**Calculated formation energy, density and mean nearest-neighbour distance for crystals that contain rhodium**

PBEsol calculations in VASP 6.6.1 gave the formation energy, density and mean nearest-neighbour distance listed here for 17 crystals that contain rhodium. Mean atomic mass is fixed by the formula and is not a result of the calculations.

```
crystal                    formation energy (eV/atom)  mean atomic mass (u)  density (g/cm³)  mean nearest-neighbour distance (Å)
Al5Rh4Ru (P4/m)                               −1.0404                  64.8            8.207                               2.5538
AlGaRh2 (R-3m)                                −0.8970                  75.6            9.468                               2.5670
Al3NiPtRh (P3m1)                              −0.8873                  72.9            9.207                               2.5282
Rh3Si2 (P-3m1)                                −0.8570                  73.0            8.865                               2.3989
Ti3AlRh4 (Im-3m)                              −0.8210                  72.8            8.538                               2.6394
Al6Ni3Rh2Ru (Pmm2)                            −0.8062                  53.7            7.131                               2.5165
CeRh3B (Pm-3m)                                −0.7349                  91.9           10.467                               2.2620
NbRhSi (half-Heusler)                         −0.6747                  74.6            7.452                               2.5305
Ti3NiRh2 (P-3m1)                              −0.6086                  68.0            8.035                               2.6056
Ga2RhRu (Heusler)                             −0.5456                  85.9           10.678                               2.5885
RhAs (NiAs type)                              −0.4124                  88.9            9.297                               2.5190
Rh2SbSe8 (P-1)                                −0.2813                  87.2            6.884                               2.4981
Rh3Te2 (Cmcm)                                 −0.2725                 112.8           10.626                               2.6314
Al2Cu2Rh (R3m)                                −0.2016                  56.8            7.100                               2.5417
RhW (P4/mmm)                                  −0.1822                 143.4           16.454                               2.7268
YGaRh3 (cubic perovskite)                     −0.1150                  93.5            8.464                               2.4414
NiCu2Rh2 (Immm)                                0.0734                  78.3           10.689                               2.4799
```

The mean nearest-neighbour distance ranges from 2.2620 Å for CeRh3B to 2.7268 Å for RhW. In this table, density and mean nearest-neighbour distance show no clear relation.